## Results for crystals that contain scandium: band gap and maximum zone-centre phonon frequency without LO shift

I've put the band gap and maximum zone-centre phonon frequency without LO shift of 12 crystals that contain scandium into the table below. The figures come from HSE06 calculations run in the unnamed plane-wave code.

```
crystal	band gap (eV)	max. phonon at Γ, no LO shift (cm⁻¹)
Sc2O3 (C2/m)	5.59	684
ScCuS2 (I-42d)	2.25	361
YScCO (P6_3mc)	2.16	657
ScIn3N4 (P-43m)	2.09	629
Sc2Se3 (C2/m)	1.57	307
Sc2TaN3O (Immm)	1.02	847
ScSiO (R-3m)	0.80	501
Y3ScO (Pm-3m)	0.00	296
MgScCu2 (Heusler)	0.00	267
ScHfAl (P4/nmm)	0.00	277
Sc3N2 (R-3m)	0.00	538
Sc4O (Pm-3m)	0.00	296
```

The maximum zone-centre phonon frequency without LO shift is highest for Sc2TaN3O, at 847 cm⁻¹, and lowest for MgScCu2, at 267 cm⁻¹. On the whole, crystals with a higher maximum zone-centre phonon frequency without LO shift also have a larger band gap, though not without exceptions. The trend breaks down for Sc2TaN3O and ScCuS2. Although Sc2TaN3O has the higher maximum zone-centre phonon frequency without LO shift of the two (847 cm⁻¹ and 361 cm⁻¹), its band gap is smaller than that of ScCuS2 (1.02 eV and 2.25 eV). If you take the 3 crystals that contain nitrogen, their mean maximum zone-centre phonon frequency without LO shift comes to 671 cm⁻¹, against 405 cm⁻¹ for the remainder.